### Computed effective electron mass and band gap across crystals that contain nitrogen

The table below lists the effective electron mass and band gap of 12 crystals that contain nitrogen. I calculate all values with PW91 in GPAW. The geometries are those relaxed with PBE, a separate step with another method.

```
crystal,structure,electron mass (mₑ),band gap (eV)
AlGa5In2N8,P3m1,0.125,0.557
ScAl2GaN4,Cm,0.285,2.960
Sc5InN6,P2/m,0.290,0.577
Al5Ga2BN8,P3m1,0.314,3.012
SiGe5N8,R-3m,0.317,2.113
Sc5In3N8,Pmm2,0.351,0.958
AlInB2N4,P3m1,0.379,0.619
Li16Sb2N8O,R-3,0.435,2.405
Si5GeN8,Pm,0.469,3.931
CaCN2,R-3m,0.621,3.606
Li16Ta2N8O,R-3,0.811,3.431
Li16Nb2N8O,R-3,1.054,3.474
```

I see a tendency for the effective electron mass to be larger in crystals whose band gap is larger. Against this tendency, ScAl2GaN4 has a larger band gap than AlInB2N4 (2.960 eV against 0.619 eV) and yet a smaller effective electron mass (0.285 mₑ against 0.379 mₑ).